Lattice parameter a, density and lattice parameter b for a set of crystals of space group C2/m that contain chlorine

Below are 9 crystals of space group C2/m that contain chlorine with their lattice parameter a, density and lattice parameter b, all computed with PBE using SIESTA 5.4.2.

\begin{tabular}{lrrr}
\hline
crystal & a (Å) & density (g/cm³) & b (Å) \\
\hline
Cs2BrCl & 16.8122 & 3.428 & 5.066 \\
Y2Cl3 & 15.9330 & 3.426 & 3.844 \\
Cu2Ag3Cl5 & 13.4817 & 4.684 & 4.239 \\
Li2Cu2AgCl5 & 13.2622 & 3.268 & 4.154 \\
Li3Cu2Cl5 & 13.1195 & 2.704 & 4.002 \\
LiAg3Cl4 & 13.0245 & 4.646 & 3.859 \\
Bi4PClO4 & 12.6955 & 8.131 & 3.922 \\
Li4BrCl3 & 12.2963 & 2.460 & 3.709 \\
Sb4PClO4 & 12.2469 & 5.644 & 3.789 \\
\hline
\end{tabular}

The lattice parameter a ranges from 12.2469 Å for Sb4PClO4 to 16.8122 Å for Cs2BrCl. Sorting by lattice parameter a roughly sorts by lattice parameter b as well, with larger lattice parameters b mostly among crystals of larger lattice parameter a. Not every pair fits. Although the lattice parameter a of Y2Cl3 is larger than that of Li3Cu2Cl5 (15.9330 Å, 13.1195 Å), its lattice parameter b, 3.844 Å, is smaller than the 4.002 Å of Li3Cu2Cl5.